Crystals of two elements: Fermi velocity, mean nearest-neighbour distance and density of states near the Fermi level

Calculations with LAK in VASP give the Fermi velocity, mean nearest-neighbour distance and density of states near the Fermi level shown here. The set holds 16 crystals of two elements.

```
crystal,structure,mean Fermi velocity (×10⁵ m/s),mean nearest-neighbour distance (Å),DOS within 0.2 eV of the Fermi level (states/eV per atom)
TiPd,CsCl type,3.655,2.7800,1.46
HfGa,WC type,4.143,2.9362,0.95
AlC,P6_3/mmc,5.227,2.0068,0.52
MoB2,P6/mmm,6.595,1.9758,0.49
TiAu,P4/nmm,4.350,2.7524,0.48
CaSi2,P6/mmm,7.223,2.6029,0.46
TaAl3,Cmmm,5.973,2.7388,0.44
OsO3,ReO3 type,6.774,1.8853,0.40
SiSn,I-4m2,12.763,2.7813,0.37
Cu3Pd,Cu3Au type,7.534,2.6570,0.35
NbB2,P6/mmm,8.339,2.0271,0.34
MgAu,CsCl type,13.834,2.8693,0.26
Pt2Ge,I4/mmm,10.869,2.5691,0.26
ZnCu,CsCl type,13.253,2.5817,0.24
ReO3,ReO3 type,8.489,1.8921,0.23
TiSe,WC type,2.341,2.6250,0.19
```

Compare density of states near the Fermi level with mean nearest-neighbour distance. No clear pattern emerges in this table.